**Calculated substitution energy, density of states near the Fermi level and distance to the site's neighbours for gallium-doped crystals**

Listed below are 13 gallium-doped crystals. Their substitution energy, density of states near the Fermi level and distance to the site's neighbours were calculated in GPAW with PBEsol.

| crystal | crystal structure | defect | substitution energy (eV) | DOS within 0.4 eV of the Fermi level (states/eV per atom) | mean distance to neighbours (Å) |
|---|---|---|---|---|---|
| Cd3GeS4 | R3m | Ga-doped, cell of 32 atoms | -0.26 | 0.10 | 2.454 |
| Si4GeC3 | Pmm2 | Ga-doped, cell of 32 atoms | -0.37 | 0.07 | 2.059 |
| Mo3Si | Pm-3n | Ga-doped, cell of 32 atoms | 0.60 | 0.48 | 2.741 |
| Ti10Si3Ge3 | P-62m | Ga-doped, cell of 32 atoms | 0.91 | 0.71 | 2.744 |
| SiGe2Sn | R3m | Ga-doped, cell of 28 atoms | -0.14 | 0.12 | 2.440 |
| NbSiC2 | P6_3mc | Ga-doped, cell of 32 atoms | 0.91 | 0.37 | 2.066 |
| Al3Pt2 | P-3m1 | Ga-doped, cell of 45 atoms | 0.60 | 0.20 | 2.589 |
| HfAl3 | I4/mmm | Ga-doped, cell of 32 atoms | -0.11 | 0.27 | 2.884 |
| RuSi | CsCl type | Ga-doped, cell of 32 atoms | 0.34 | 0.15 | 2.567 |
| Li2CdPd | Heusler | Ga-doped, cell of 32 atoms | 0.36 | 0.31 | 2.704 |
| Si3GeC2 | Pmm2 | Ga-doped, cell of 24 atoms | -0.30 | 0.11 | 2.144 |
| SiGe3Sn2 | P3m1 | Ga-doped, cell of 24 atoms | -0.10 | 0.15 | 2.446 |
| CoSi2 | fluorite | Ga-doped, cell of 24 atoms | 0.83 | 0.40 | 2.369 |

Where substitution energy is higher, density of states near the Fermi level is mostly higher as well. For Ga-doped NbSiC2 the substitution energy is higher than for Ga-doped Mo3Si (0.91 eV, 0.60 eV), but the density of states near the Fermi level is lower (0.37 states/eV per atom, 0.48 states/eV per atom). 6 crystals contain germanium. Their mean substitution energy is -0.04 eV, that of the others 0.50 eV. Each defect is neutral, and its energy counts atoms as exchanged with the pure elements.